Point defects in crystals that contain arsenic compared by maximum shift of a host atom and defect formation energy

The table below lists the calculated maximum shift of a host atom and defect formation energy of 11 point defects in crystals that contain arsenic. All values were obtained with MACE-MPA-0+D3(BJ) in MACE.

| crystal | crystal structure | defect | max. shift of a host atom (Å) | defect formation energy (eV) |
|---|---|---|---|---|
| Al2In3As5 | R3m | Al vacancy (site 2 of 2), cell of 39 atoms | 2.022 | 2.588 |
| In4As3P | P-43m | As interstitial, cell of 33 atoms | 1.203 | 2.071 |
| Al5GaAs6 | Pmm2 | Al vacancy (site 2 of 3), cell of 23 atoms | 0.772 | 3.506 |
| ZnGeAs2 | I-42d | O interstitial, cell of 33 atoms | 0.537 | −1.102 |
| Mg2AsI | P3m1 | As vacancy, cell of 35 atoms | 0.468 | 3.067 |
| Si3As2O9 | P6_3/m | As vacancy, cell of 27 atoms | 0.279 | 7.845 |
| Cs2SiAs2 | Ibam | As-on-Si antisite, cell of 30 atoms | 0.190 | 1.225 |
| GaInSbAs | R3m | Ga-on-In antisite, cell of 28 atoms | 0.146 | −0.102 |
| Al2In2Sb3As | Pm | Al-on-In antisite (site 4 of 4), cell of 32 atoms | 0.138 | −0.142 |
| Al2GaAs2P | Cm | Cu interstitial, cell of 37 atoms | 0.081 | 1.170 |
| TaNbAsP | Cm | As-on-Nb antisite (next to 2 As and 4 P), cell of 36 atoms | 0.081 | 3.336 |

If the table is split into the 4 crystals that contain indium and the remainder, the mean maximum shift of a host atom is 0.877 Å in the first group and 0.344 Å in the second. For these crystals, knowing the maximum shift of a host atom says little about the defect formation energy.